# Table of band gap and ionisation energy for films with (11-20) faces

Using GPAW, the band gap and ionisation energy of the 17 films with (11-20) faces collected in this table were computed with HSE06@PBE. Structural relaxation had been carried out separately with PBEsol, prior to the calculations reported here.

```
crystal            crystal structure                    film  band gap (eV)  ionisation energy (eV)
BeO(11-20)                  wurtzite                  10.8 Å            7.6                   8.666
Li2TaSbO6(11-20)                 R-3                  10.3 Å            4.1                   8.429
LiNbO3(11-20)                    R-3                  10.4 Å            5.7                   8.275
LaAgF4(11-20)                   R-3m                   4.1 Å            5.5                   8.060
BN(11-20)                   wurtzite                   8.9 Å            5.3                   7.523
MgZnO2(11-20)                    R3m                   4.9 Å            3.8                   6.923
LiGaO2(11-20)                   R-3m                   4.4 Å            3.6                   6.815
AlInSe3(11-20)                   R3c                  10.0 Å            1.6                   6.340
Cd2PI(11-20)                    P3m1                   4.3 Å            3.0                   6.157
AlGa2P3(11-20)                  P3m1                   7.7 Å            1.9                   5.937
GaAlAs2(11-20)                   R3m                   4.0 Å            2.4                   5.817
CdTe(11-20)                 wurtzite                  11.5 Å            2.2                   5.753
Mg2AsI(11-20)                   P3m1                   4.1 Å            2.1                   5.509
NaBiS2(11-20)                   R-3m                   4.0 Å            3.1                   5.373
B10Sb2P3N5(11-20)                  –  7 Å, Sb at the surface            1.2                   4.800
Sn2PbTe2Se(11-20)               P3m1                   6.6 Å            0.7                   4.561
BaTlSiH(11-20)                  P3m1                   6.8 Å            0.6                   3.999
```

- Crystals with a larger band gap tend to have a higher ionisation energy as well.
- Compared with AlInSe3(11-20), NaBiS2(11-20) has a larger band gap (3.1 eV vs. 1.6 eV) and still a lower ionisation energy (5.373 eV vs. 6.340 eV), contrary to the trend.
- At the upper end of the range of ionisation energy lies BeO(11-20) with 8.666 eV, and at the lower end BaTlSiH(11-20) with 3.999 eV.
- On average, crystals that contain oxygen (5 of them) show an ionisation energy of 7.822 eV, and the others one of 5.819 eV.